We calculate the elastic constant C33, effective electron mass and mean nearest-neighbour distance of 11 crystals of three elements with LDA, using GPAW, and collect the results in the table below. Only the mean atomic mass derives from the formula itself, not from the calculations.

| crystal | structure | mean atomic mass (u) | C33 (GPa) | electron mass (mₑ) | mean nearest-neighbour distance (Å) |
|---|---|---|---|---|---|
| LiYS2 | R-3m | 39.99 | 83.95 | 0.41 | 2.6616 |
| MgZn2Se3 | I-4m2 | 65.33 | 86.99 | 0.12 | 2.4350 |
| MgHgS2 | P3m1 | 72.25 | 94.66 | 0.11 | 2.4524 |
| BeCd2Se3 | I-4m2 | 78.46 | 95.15 | 0.11 | 2.4244 |
| MgH2O2 | P-3m1 | 11.66 | 112.76 | 0.43 | 1.1972 |
| Al3As2P | P3m1 | 43.63 | 155.56 | 0.31 | 2.3955 |
| GaAlP2 | P3m1 | 39.66 | 187.67 | 0.27 | 2.3514 |
| ZrGeO4 | I-4m2 | 37.98 | 278.20 | 0.61 | 1.9161 |
| KNbO2 | P6_3/mmc | 41.00 | 325.52 | 0.63 | 2.2278 |
| ScAlO3 | R32 | 23.99 | 338.00 | 1.74 | 1.9391 |
| AlAuO2 | R-3m | 63.99 | 548.19 | 0.58 | 1.9573 |

The mean nearest-neighbour distance mostly decreases as the elastic constant C33 increases: a higher elastic constant C33 usually comes with a smaller mean nearest-neighbour distance. Compared with MgH2O2, KNbO2 has a higher elastic constant C33 (325.52 GPa against 112.76 GPa) but a larger mean nearest-neighbour distance (2.2278 Å against 1.1972 Å), contrary to the trend.